For 11 crystals of space group Fm-3m, the table gives the mean nearest-neighbour distance and maximum atomic spin moment. These are calculated values, obtained with PBE in the unnamed code.

| crystal | mean nearest-neighbour distance (Å) | max. spin moment of an atom (μB) |
|---|---|---|
| Ba2TiRuO6 | 2.1707 | 1.06 |
| K3MoF6 | 2.3411 | 1.68 |
| Ce2ZrZnO6 | 2.1903 | 0.98 |
| Ba2NiMoO6 | 2.1433 | 1.58 |
| K3MoI6 | 3.1686 | 2.25 |
| Cs2HgMoF6 | 2.4018 | 1.08 |
| K3MoBr6 | 2.9390 | 2.11 |
| MnNi6S8 | 2.3448 | 2.57 |
| MnHg2ReO6 | 2.0999 | 3.36 |
| K3MoCl6 | 2.7755 | 1.98 |
| Cs3CoF6 | 2.3351 | 3.00 |

Of all the crystals in the table, MnHg2ReO6 has the largest maximum atomic spin moment, 3.36 μB, and Ce2ZrZnO6 the smallest, 0.98 μB. In this table, the maximum atomic spin moment and the mean nearest-neighbour distance show no clear relation to each other.